SIESTA calculations with LDA gave the density and volume per atom of the 10 crystals that contain palladium in the table. The mean atomic mass is not a calculated result but follows from the formula.

| crystal | density (g/cm³) | mean atomic mass (u) | volume per atom (Å³) |
|---|---|---|---|
| PdPt2IrSi4 (Pm) | 11.544 | 100.1 | 14.405 |
| NiPd (R-3m) | 11.146 | 82.6 | 12.299 |
| Cu3Pd (Cu3Au type) | 10.523 | 74.3 | 11.720 |
| PdPtSi2 (Pmc2_1) | 10.197 | 89.4 | 14.562 |
| PdPtSi2 (P2_1/m) | 10.191 | 89.4 | 14.569 |
| PdTe (R-3m) | 8.917 | 117.0 | 21.791 |
| Pd3Si2 (P-3m1) | 8.575 | 75.1 | 14.539 |
| Ti2PdPtSiGe (P-4m2) | 8.345 | 83.0 | 16.515 |
| Sr2ZrPdO6 (Fm-3m) | 6.217 | 46.9 | 12.524 |
| TiPdSi2 (P2_1/m) | 6.068 | 52.6 | 14.398 |

Crystals with a larger volume per atom tend to have a higher mean atomic mass. The tendency fails for Ti2PdPtSiGe compared with PdPt2IrSi4. Its volume per atom is larger (16.515 Å³ against 14.405 Å³), but its mean atomic mass is lower (83.0 u against 100.1 u). Compared with Cu3Pd, Sr2ZrPdO6 too combines a larger volume per atom (12.524 Å³ against 11.720 Å³) with a lower mean atomic mass (46.9 u against 74.3 u). NiPd and Sr2ZrPdO6 have nearly the same volume per atom (12.299 Å³ and 12.524 Å³) but clearly different mean atomic masses (82.6 u and 46.9 u). The largest volume per atom belongs to PdTe, at 21.791 Å³, and the smallest volume per atom to Cu3Pd, at 11.720 Å³.